Calculated outward shift of the neighbours, maximum shift of a host atom and density of states near the Fermi level of point defects in crystals that contain tantalum

Here we compare 9 point defects in crystals that contain tantalum. For each one the table gives the outward shift of the neighbours, maximum shift of a host atom and density of states near the Fermi level. The values come from LDA calculations in VASP 6.6.1.

<table>
<tr><th>crystal</th><th>crystal structure</th><th>defect</th><th>mean outward shift of neighbours (Å)</th><th>max. shift of a host atom (Å)</th><th>DOS within 0.4 eV of the Fermi level (states/eV per atom)</th></tr>
<tr><td>TaCo3CuW</td><td>R3m</td><td>Co-on-Ta antisite, cell of 24 atoms</td><td>-0.049</td><td>0.3</td><td>1.34</td></tr>
<tr><td>TiTaCo6</td><td>P4/mmm</td><td>Ta-on-Ti antisite, cell of 32 atoms</td><td>0.022</td><td>0.0</td><td>1.13</td></tr>
<tr><td>Ta5Si3</td><td>I4/mcm</td><td>Ta vacancy (4-fold site), cell of 31 atoms</td><td>-0.208</td><td>0.2</td><td>0.37</td></tr>
<tr><td>TaS2</td><td>–</td><td>Ta vacancy, sheet, cell of 35 atoms</td><td>-0.024</td><td>0.1</td><td>0.36</td></tr>
<tr><td>TiTaAl6</td><td>Cmmm</td><td>Ta vacancy, cell of 31 atoms</td><td>-0.012</td><td>0.1</td><td>0.33</td></tr>
<tr><td>Ta3Nb2C5</td><td>C2/m</td><td>Ta-on-Nb antisite, cell of 30 atoms</td><td>-0.012</td><td>0.0</td><td>0.33</td></tr>
<tr><td>TaNb2N3</td><td>P-6m2</td><td>Nb vacancy, cell of 23 atoms</td><td>0.087</td><td>0.1</td><td>0.30</td></tr>
<tr><td>TaNbC2</td><td>R-3m</td><td>Nb vacancy, cell of 27 atoms</td><td>0.033</td><td>0.1</td><td>0.28</td></tr>
<tr><td>TaNbVN3</td><td>P3m1</td><td>Ta-on-V antisite, cell of 24 atoms</td><td>0.038</td><td>0.0</td><td>0.14</td></tr>
</table>

The table shows a trend. The density of states near the Fermi level is usually lower in crystals whose outward shift of the neighbours is larger. An exception is the Ta-on-Ti antisite in TiTaCo6 against the Ta vacancy in TaS2. Its outward shift of the neighbours is larger (0.022 Å against -0.024 Å), yet its density of states near the Fermi level is higher (1.13 states/eV per atom against 0.36 states/eV per atom). The mean density of states near the Fermi level is 0.26 states/eV per atom for the 4 crystals that contain niobium and 0.71 states/eV per atom for all others. At the top of the density of states near the Fermi level scale stands the Co-on-Ta antisite in TaCo3CuW, with 1.34 states/eV per atom. At the bottom stands the Ta-on-V antisite in TaNbVN3, with 0.14 states/eV per atom.